### Calculated minimum direct gap, formation energy and volume per atom of crystals of three elements

For each of 9 crystals of three elements, we calculated the minimum direct gap, formation energy and volume per atom with PBE+D3(BJ), using VASP 6.6.1, and the results are collected in the table below.

| crystal | structure | minimum direct gap (eV) | formation energy (eV/atom) | volume per atom (Å³) |
|---|---|---|---|---|
| SrSnO3 | P6_3mc | 2.3 | -2.1240 | 16.56 |
| HfNCl | Pmmn | 2.2 | -1.9570 | 19.14 |
| VAsO5 | P-1 | 1.4 | -1.5684 | 14.92 |
| ZrSn2S6 | P-3m1 | 1.5 | -0.9072 | 22.25 |
| Zn2Al2S5 | P-3m1 | 0.8 | -0.9028 | 17.02 |
| CdGeI4 | Pm | 2.2 | -0.7472 | 35.35 |
| InCuCl4 | R-3m | 0.9 | -0.7369 | 22.67 |
| SiPbN2 | P3m1 | 1.3 | -0.1794 | 14.99 |
| B2SbAs | R3m | 1.4 | 0.2349 | 15.75 |

In this table the minimum direct gap and the volume per atom show no clear relation to each other. At one end of the range is CdGeI4, whose volume per atom is largest in the table at 35.35 Å³, and at the other end is VAsO5, whose volume per atom is smallest, at 14.92 Å³.